Calculated minimum optical phonon frequency and density for crystals of two elements

Below you will find 7 crystals of two elements with their minimum optical phonon frequency and density, all of them computed with rev-vdW-DF2 in Quantum ESPRESSO 7.5.

| crystal | structure | min. optical phonon at Γ (cm⁻¹) | density (g/cm³) |
|---|---|---|---|
| LiCl | I4/mmm | 103 | 1.748 |
| MoSe2 | R3m | 165 | 6.832 |
| PbF4 | I4/mmm | 108 | 6.259 |
| LiF | I4/mmm | 173 | 2.015 |
| SnC | P6_3/mmc | -47 | 5.232 |
| LiBr | I4/mmm | 64 | 2.958 |
| LiI | I4/mmm | 44 | 3.503 |

I don't see a clear connection between the density and the minimum optical phonon frequency in these results. The minimum optical phonon frequency ranges from -47 cm⁻¹ for SnC to 173 cm⁻¹ for LiF. Where a phonon frequency in the table is negative, read it as imaginary. The structure is then not stable in this form.